Computed volume per atom, density and minimum direct gap for crystals that contain gold

For 10 crystals that contain gold, we calculated the volume per atom, density and minimum direct gap with PBE, using VASP. The results are collected in the table below. Unlike the other columns, the mean atomic mass is fixed by the formula and was not calculated.

\begin{tabular}{lrrrrr}
\hline
crystal & structure & mean atomic mass (u) & volume per atom (Å³) & density (g/cm³) & minimum direct gap (eV) \\
\hline
CsAu & CsCl type & 164.9 & 41.84 & 6.5 & 1.8 \\
NaAu3Se2 & P-3m1 & 128.6 & 28.00 & 7.6 & 1.2 \\
HfAu2S3 & Cc & 111.4 & 28.76 & 6.4 & 2.2 \\
K2CdAu4S4 & Ibam & 100.6 & 26.05 & 6.4 & 2.1 \\
InAuO3 & C2/c & 72.0 & 14.28 & 8.4 & 1.3 \\
KAuO2 & Cmcm & 67.0 & 20.59 & 5.4 & 1.8 \\
CsAuC2N2 & R-3 & 63.7 & 31.51 & 3.4 & 3.8 \\
Cu5AuCl6 & R3 & 60.6 & 20.92 & 4.8 & 0.3 \\
LaTi2AuO6 & P4/mmm & 52.8 & 12.03 & 7.3 & 1.7 \\
AlAuMo2O8 & P2 & 45.3 & 11.48 & 6.6 & 0.6 \\
\hline
\end{tabular}

In general, the mean atomic mass is higher where the volume per atom is larger, with some exceptions. An example that departs from the trend is CsAuC2N2. Its volume per atom of 31.51 Å³ lies above the 26.05 Å³ of K2CdAu4S4, yet its mean atomic mass is lower: 63.7 u against 100.6 u. Cu5AuCl6 and InAuO3 also depart from the trend. Although Cu5AuCl6 has the larger volume per atom of the two, 20.92 Å³ compared with 14.28 Å³, its mean atomic mass is lower, 60.6 u against 72.0 u. Of all entries, CsAu shows the largest volume per atom and AlAuMo2O8 the smallest, at 41.84 Å³ and 11.48 Å³ respectively. The 4 crystals that contain oxygen have a mean volume per atom of 14.59 Å³, the others one of 29.51 Å³.